# Computed maximum gap near the Fermi level and maximum atomic spin moment for point defects in crystals that contain fluorine

The table covers 11 point defects in crystals that contain fluorine. Their maximum gap near the Fermi level and maximum atomic spin moment were obtained from calculations with r2SCAN in the unnamed code. The structures used here come from an earlier relaxation with PBE.

| crystal | crystal structure | defect | max. gap near the Fermi level (eV) | max. spin moment of an atom (μB) |
|---|---|---|---|---|
| NaCo5O3F5 | Cm | H interstitial, cell of 29 atoms | 0.487 | 2.51 |
| AgHF2 | R-3m | F vacancy, cell of 51 atoms | 1.223 | 0.06 |
| Cs3TeF | Pm-3m | As-doped, cell of 35 atoms | 1.393 | 0.75 |
| Y2P3H6F3 | P321 | F vacancy, cell of 41 atoms | 1.745 | 0.06 |
| CaMnF4 | I4/mcm | Ba-doped, cell of 24 atoms | 3.128 | 4.18 |
| CdSnF6 | R-3 | Sb-doped, +3% biaxial strain in the (0001) plane, cell of 32 atoms | 3.378 | 0.16 |
| NaSb3F10 | P6_3 | Pb-doped, cell of 28 atoms | 3.745 | 0.13 |
| Ca3PbF8 | P4/mmm | F interstitial, cell of 25 atoms | 4.796 | 0.19 |
| Li2TiF6 | P4_2/mnm | F vacancy (site 2 of 2), cell of 35 atoms | 4.906 | 0.34 |
| ZrZnF6 | Fm-3m | F interstitial, cell of 33 atoms | 5.874 | 0.51 |
| LiF | rock salt | Li vacancy, cell of 53 atoms | 9.713 | 0.08 |

The maximum atomic spin moment does not follow the maximum gap near the Fermi level in any clear way.